Here you find 6 crystals of space group P3_121 that contain oxygen with their lattice parameter a and density, all calculated with PBE using SIESTA.

| crystal | a (Å) | density (g/cm³) |
|---|---|---|
| Ga2O3 | 5.2685 | 4.44 |
| Al2O3 | 5.0931 | 2.72 |
| GeO2 | 5.0156 | 4.13 |
| SiO2 | 4.9117 | 2.65 |
| TiO2 | 5.7485 | 2.20 |
| B2O3 | 4.3762 | 2.48 |

Of all entries, TiO2 has the largest lattice parameter a, at 5.7485 Å, and B2O3 the smallest, at 4.3762 Å. Lattice parameter a does not follow density here in any way I can make out. Along B2O3 4.3762 Å, Al2O3 5.0931 Å, Ga2O3 5.2685 Å only one element is replaced, each time by the next one down the same group, and the lattice parameter a goes up every time.